# The maximum zone-centre phonon frequency without LO shift, effective electron mass and bulk modulus of crystals that contain tin, as calculated

Listed below are 15 crystals that contain tin with their maximum zone-centre phonon frequency without LO shift, effective electron mass and bulk modulus. All values were calculated with PBEsol in VASP 6.6.1. Whether all of these crystals can actually be made is not shown by such calculations, and some exist only on paper.

| crystal | structure | max. phonon at Γ, no LO shift (cm⁻¹) | electron mass (mₑ) | bulk modulus (GPa) |
|---|---|---|---|---|
| TiSi2SnO8 | I-4m2 | 1027.3 | 2.2 | 221.45 |
| Sr2HfSnO6 | C2/m | 785.5 | 0.4 | 163.34 |
| Sn3N4 | Fd-3m | 715.4 | 0.1 | 176.67 |
| SnSiO4 | I4_1/a | 885.3 | 0.3 | 205.14 |
| ZrSnSe4 | I-4 | 266.4 | 0.7 | 13.61 |
| PtSn3S8 | R-3m | 336.7 | 0.5 | 42.64 |
| MgCdSnS3 | P3m1 | 289.2 | 0.3 | 74.17 |
| MgSnN2 | I-42d | 636.4 | 0.1 | 128.90 |
| Si2SnPbO8 | Cmmm | 793.7 | 0.2 | 222.55 |
| BaSnTe2 | R-3m | 116.6 | 0.2 | 37.73 |
| Si7SnC8 | F-43m | 829.7 | 0.4 | 206.90 |
| YMgGaSnN4 | Pm | 644.3 | 0.2 | 129.28 |
| SiSnS4 | I-4 | 524.2 | 0.4 | 19.12 |
| BaCaSn2O6 | Fm-3m | 789.3 | 0.2 | 156.13 |
| Ge5SnN8 | I-4 | 837.8 | 0.2 | 168.81 |

- The bulk modulus is highest for Si2SnPbO8 (222.55 GPa) and lowest for ZrSnSe4 (13.61 GPa).
- The bulk modulus and the maximum zone-centre phonon frequency without LO shift broadly rise together: the crystals with a higher bulk modulus mostly have a higher maximum zone-centre phonon frequency without LO shift.
- This does not hold for Si2SnPbO8 and SnSiO4. The bulk modulus of Si2SnPbO8 is higher (222.55 GPa against 205.14 GPa), but its maximum zone-centre phonon frequency without LO shift is lower, at 793.7 cm⁻¹ against 885.3 cm⁻¹.
- A further exception is found for Sn3N4 and BaCaSn2O6: Sn3N4 has the higher bulk modulus (176.67 GPa against 156.13 GPa), yet its maximum zone-centre phonon frequency without LO shift is lower than that of BaCaSn2O6 (715.4 cm⁻¹ against 789.3 cm⁻¹).
- Averaged over the 3 crystals that contain sulfur, the bulk modulus comes to 45.31 GPa. The other crystals give a mean of 152.54 GPa.